**Calculated elastic constant C11, elastic constant C33 and Poisson's ratio of crystals that contain calcium**

Listed here are 12 crystals that contain calcium with their elastic constant C11, elastic constant C33 and Poisson's ratio. The values come from calculations with MACE-MPA-0, run in MACE.

| crystal | structure | C11 (GPa) | C33 (GPa) | Poisson's ratio |
|---|---|---|---|---|
| SrCaNb2O6 | P4/mmm | 354 | 354.70 | 0.3329 |
| CaCuO2 | P4/mmm | 276 | 198.49 | 0.2697 |
| CaSn2PbO6 | P4/mmm | 275 | 275.51 | 0.2696 |
| CaSnSO2 | P4/mmm | 254 | 63.13 | 0.2490 |
| Sr3CaPtO6 | R-3c | 154 | 220.90 | 0.2800 |
| CaHfAs2 | R-3m | 136 | 124.86 | 0.2213 |
| SrCaO4 | I422 | 134 | 227.86 | 0.3489 |
| CaZn3O4 | I-42m | 133 | 121.54 | 0.3787 |
| Ca3ZnO4 | P-6m2 | 106 | 163.05 | 0.3440 |
| CaZrSb2 | R-3m | 91 | 80.72 | 0.2425 |
| BaCa3Sb2O | I4mm | 79 | 61.91 | 0.2445 |
| Rb2Ca2SbAs | P4mm | 43 | 32.30 | 0.2885 |

Crystals with a higher elastic constant C11 tend to have a higher elastic constant C33 as well. CaSnSO2 runs against this tendency: its elastic constant C11 of 254 GPa is higher than that of Ca3ZnO4 (106 GPa), yet its elastic constant C33, 63.13 GPa, is lower than the 163.05 GPa of Ca3ZnO4. The elastic constant C33 ranges from 32.30 GPa for Rb2Ca2SbAs to 354.70 GPa for SrCaNb2O6. Averaged over the 3 crystals that contain strontium, the elastic constant C33 is 267.82 GPa, against 124.61 GPa for the rest.